# Electron affinity, ionisation energy and band gap for a set of films with (11-20) faces

The table lists electron affinity, ionisation energy and band gap for 14 films with (11-20) faces, calculated with LDA in VASP 6.6.1.

| crystal | crystal structure | film | electron affinity (eV) | ionisation energy (eV) | band gap (eV) |
|---|---|---|---|---|---|
| Na2YScF8(11-20) | – | 8 Å, Sc at the surface | 2.07 | 8.50 | 6.42 |
| LiNbO3(11-20) | R3c | 10.1 Å | 4.20 | 7.28 | 3.08 |
| MgZn2CdO4(11-20) | P3m1 | 8.2 Å | 4.79 | 6.10 | 1.31 |
| GaInN2(11-20) | P3m1 | 6.6 Å | 4.82 | 5.74 | 0.92 |
| InN(11-20) | wurtzite | 3.5 Å | 4.68 | 5.70 | 1.02 |
| SiGe2Sn(11-20) | P3m1 | 4.1 Å, H-capped | 3.11 | 5.58 | 2.48 |
| CaZrO3(11-20) | P3m1 | 5.3 Å | 1.93 | 5.41 | 3.48 |
| Hg2TeS(11-20) | R3m | 4.3 Å | 4.13 | 5.36 | 1.23 |
| Ga3As2N(11-20) | P3m1 | 7.4 Å | 4.51 | 5.34 | 0.83 |
| Ga2AsP(11-20) | R3m | 9.7 Å | 4.58 | 5.26 | 0.69 |
| HgZnTe2(11-20) | R3m | 6.6 Å | 4.16 | 5.22 | 1.06 |
| Ga3SbAsP(11-20) | P3m1 | 8.0 Å | 4.30 | 5.05 | 0.75 |
| YAlO3(11-20) | P3m1 | 9.9 Å | 2.21 | 5.03 | 2.82 |
| HfSiC2(11-20) | P3m1 | 8.3 Å | 2.90 | 4.12 | 1.22 |

The largest band gap belongs to Na2YScF8(11-20), at 6.42 eV, and the smallest band gap to Ga2AsP(11-20), at 0.69 eV. In this table, a larger electron affinity usually comes with a smaller band gap. The tendency fails for LiNbO3(11-20) compared with HfSiC2(11-20). Its electron affinity is larger (4.20 eV against 2.90 eV), but its band gap is larger (3.08 eV against 1.22 eV). MgZn2CdO4(11-20) is another exception: its electron affinity is larger than that of Ga3SbAsP(11-20) (4.79 eV against 4.30 eV), yet its band gap, 1.31 eV, is larger than the 0.75 eV of Ga3SbAsP(11-20). Mean band gap: 0.80 eV for the 4 crystals that contain gallium, 2.41 eV for the remaining ones.